Calculated elastic constant C13, longitudinal speed of sound, mean nearest-neighbour distance and bulk modulus of crystals that contain germanium

For 14 crystals that contain germanium, we calculated the elastic constant C13, longitudinal speed of sound, mean nearest-neighbour distance and bulk modulus using PET-OMAD-S as implemented in UPET 0.3.1, and the results are collected here.

| crystal | structure | C13 (GPa) | longitudinal speed of sound (km/s) | mean nearest-neighbour distance (Å) | bulk modulus (GPa) |
|---|---|---|---|---|---|
| Pt6SiGe2 | P-6 | 192 | 3.9 | 2.4576 | 206 |
| Si2Ge3C | P3m1 | 54 | 6.0 | 2.1567 | 91 |
| Si9Ge | I-4 | 62 | 7.5 | 2.3558 | 86 |
| SiGe2 | I4_1/amd | 51 | 5.4 | 2.4015 | 72 |
| SrCuAgGe2 | I-4m2 | 52 | 4.2 | 2.6822 | 71 |
| SrZnCuGe2 | I-4m2 | 47 | 4.2 | 2.6555 | 69 |
| Ge4Se3S | P4/mmm | 14 | 4.4 | 2.7183 | 64 |
| GeSn2S3 | P-3m1 | 54 | 4.5 | 2.7799 | 63 |
| GePb2C | P-4m2 | 48 | 3.1 | 2.4436 | 57 |
| Si2GeSn3 | I-4m2 | 44 | 4.3 | 2.5616 | 56 |
| CaInGe | P-62m | 37 | 3.7 | 2.8967 | 49 |
| Ge3Pb | R3m | 31 | 3.3 | 2.5331 | 48 |
| GeSn4Te5 | I4 | -1 | 3.1 | 2.9913 | 38 |
| NaGe2 | CdI2 type | 16 | 3.6 | 2.6902 | 32 |

The bulk modulus and the elastic constant C13 broadly rise together: where the bulk modulus is higher, the elastic constant C13 is mostly higher. For Ge4Se3S and Si2GeSn3 the pattern is reversed: Ge4Se3S leads in bulk modulus (64 GPa against 56 GPa), yet its elastic constant C13 is lower (14 GPa against 44 GPa). The elastic constant C13 ranges from -1 GPa for GeSn4Te5 to 192 GPa for Pt6SiGe2. On average, the elastic constant C13 is 81 GPa for the 5 crystals that contain silicon and 33 GPa for the others.